Table of band gaps for crystals of space group I-4

The table below lists the band gaps of 9 crystals of space group I-4, calculated with HSE06 in VASP. These calculations start from structures that had already been relaxed with PBEsol. Unlike the other columns, the mean atomic mass requires no calculation, as it is fixed by the formula. Calculations of this kind do not show whether all of these crystals can be made, and some of them exist only on paper.

| crystal | mean atomic mass (u) | band gap (eV) |
|---|---|---|
| ZrHfSi2O8 | 37.8 | 6.188 |
| Zr2SiGeO8 | 34.3 | 5.951 |
| ZrHfTiGeO8 | 43.2 | 4.932 |
| ZrHfTi2O8 | 41.1 | 4.863 |
| BiAsO4 | 58.0 | 4.575 |
| ScGaB2N4 | 24.0 | 3.491 |
| GaAg2BSe4 | 76.5 | 1.992 |
| MgAg2SiTe4 | 97.3 | 1.694 |
| HfSnSe4 | 102.2 | 1.690 |

ZrHfSi2O8 tops the table for band gap with 6.188 eV, while HfSnSe4 comes last with 1.690 eV. There is a broad tendency for a higher mean atomic mass to go with a smaller band gap. For ZrHfTiGeO8 and ScGaB2N4 the pattern is reversed: ZrHfTiGeO8 has the higher mean atomic mass (43.2 u vs 24.0 u) but the larger band gap (4.932 eV vs 3.491 eV).